Listed here are 9 crystals of two elements together with their volume per atom, Fermi velocity, maximum atomic spin moment and degree of spin polarisation near the Fermi level, each obtained from an r2SCAN calculation in VASP.

```
crystal,volume per atom (Å³),mean Fermi velocity (×10⁵ m/s),max. spin moment of an atom (μB),degree of spin polarisation (%)
NiO (CsCl type),8.67,2.0,1.484,100.0
VC (WC type),9.29,3.7,0.784,8.7
CoCu (CsCl type),11.16,3.7,1.812,66.4
CoPd (NiAs type),13.12,3.5,2.108,74.8
Fe3Sn (Fm-3m),13.72,3.0,2.791,65.5
HfRu3 (Cu3Au type),15.08,4.9,0.083,2.5
MnCd (CsCl type),18.25,8.2,4.097,40.5
TmAs (rock salt),24.18,1.2,1.627,90.1
DyAs (rock salt),24.73,0.5,4.759,97.2
```

The highest Fermi velocity in the set belongs to MnCd (8.2 ×10⁵ m/s), and the lowest belongs to DyAs (0.5 ×10⁵ m/s). As a rule, though with exceptions, a crystal whose Fermi velocity is higher has a lower degree of spin polarisation near the Fermi level. Compare NiO with TmAs. The former has the higher Fermi velocity, 2.0 ×10⁵ m/s against 1.2 ×10⁵ m/s, but its degree of spin polarisation near the Fermi level is higher, 100.0 % against 90.1 %.